# The change in volume per atom, distance to the site's neighbours and maximum gap near the Fermi level of arsenic-doped crystals

Here are 9 arsenic-doped crystals, each with its change in volume per atom, distance to the site's neighbours and maximum gap near the Fermi level as calculated by PBE. The calculations were run in VASP 6.6.1.

| crystal | crystal structure | defect | change in volume (%) | mean distance to neighbours (Å) | max. gap near the Fermi level (eV) |
|---|---|---|---|---|---|
| Zn3Cd2SeS4 | R3m | As-doped, cell of 30 atoms | 0.899 | 2.438 | 0.893 |
| Al2GaBP4 | Pm | As-doped, cell of 32 atoms | 0.872 | 2.103 | 0.829 |
| VCoSi | half-Heusler | As-doped, cell of 24 atoms | 0.642 | 2.365 | 0.637 |
| SiC | wurtzite | As-doped, cell of 36 atoms | 4.317 | 2.237 | 2.028 |
| Si9Ge | I-4 | As-doped, cell of 40 atoms | -0.299 | 2.455 | 0.591 |
| Si | Cmcm | As-doped, cell of 36 atoms | 0.299 | 2.451 | 0.340 |
| B2TeS2 | I4_1md | As-doped, cell of 30 atoms | 1.326 | 2.114 | 1.078 |
| CaS | R-3m | As-doped, +1.2% biaxial strain in the (111) plane, cell of 32 atoms | 0.146 | 2.938 | 1.580 |
| Si5Ge | C2/m | As-doped, cell of 24 atoms | -0.273 | 2.470 | 0.353 |

On the whole, the change in volume per atom and the distance to the site's neighbours move in opposite directions: where the change in volume per atom is larger, the distance to the site's neighbours is usually smaller. Compare As-doped SiC and As-doped Al2GaBP4: the change in volume per atom is larger for As-doped SiC (4.317 %, against 0.872 %), while the distance to the site's neighbours is larger (2.237 Å, against 2.103 Å). Of all the crystals in the table, As-doped CaS has the largest distance to the site's neighbours, at 2.938 Å, and As-doped Al2GaBP4 has the smallest, at 2.103 Å.